# Crystals of space group Pm-3m that contain oxygen compared by lattice parameter a, density and minimum direct gap

We ran r2SCAN+rVV10 calculations in VASP 6.6.1 for 6 crystals of space group Pm-3m that contain oxygen, and the table gives their lattice parameter a, density and minimum direct gap. The mean atomic mass needs no calculation, since the formula already fixes it.

```
crystal  a (Å)  mean atomic mass (u)  density (g/cm³)  minimum direct gap (eV)
Rb3AuO    5.46                 93.87              4.8                     0.28
K3AuO     5.19                 66.05              3.9                     0.71
ZrHf3O8   5.04                 62.89              9.8                     3.96
Hf3TiO8   4.97                 59.28              9.6                     1.98
Hf3SnO8   5.04                 65.18             10.2                     1.15
Ca3GeO    4.70                 41.77              3.3                     0.22
```

Of all entries, Rb3AuO has the largest lattice parameter a (5.46 Å) and Ca3GeO the smallest lattice parameter a (4.70 Å). There is a tendency for the lattice parameter a to be larger in crystals whose mean atomic mass is higher.